The table lists the density of states near the Fermi level, work function and net spin moment per atom of 7 films that contain iron, calculated with PBE in GPAW 26.7.0.

```
crystal	crystal structure	film	DOS within 0.2 eV of the Fermi level (states/eV per atom)	work function (eV)	net moment per atom (μB)
Fe3Pt(111)	–	9 Å, Fe at the surface	1.209	4.831	2.202
Fe3Co2Ni(110)	P4/mmm	6.1 Å	0.738	4.838	2.138
FeNi3(100)	I4/mmm	3.5 Å	1.272	4.742	1.285
Fe3C2(110)	I4/mmm	4.0 Å	0.653	4.851	0.880
FeW3(111)	–	7 Å, Fe at the surface	0.963	4.399	0.553
LiFe2AgAs2(100)	–	8 Å, Ag at the surface	0.727	4.663	0.520
FeNiB2(010)	Amm2	7.3 Å	0.561	4.693	0.347
```

Crystals with a higher density of states near the Fermi level mostly have a larger net spin moment per atom as well. Compare FeNi3(100) and Fe3Pt(111): the density of states near the Fermi level is 1.272 states/eV per atom against 1.209 states/eV per atom, so higher for FeNi3(100), but the net spin moment per atom of FeNi3(100), 1.285 μB, is smaller than the 2.202 μB of Fe3Pt(111). The density of states near the Fermi level hardly separates Fe3Co2Ni(110) (0.738 states/eV per atom) from LiFe2AgAs2(100) (0.727 states/eV per atom), but the net spin moment per atom does: 2.138 μB against 0.520 μB. At the extremes of net spin moment per atom stand Fe3Pt(111) with 2.202 μB and FeNiB2(010) with 0.347 μB.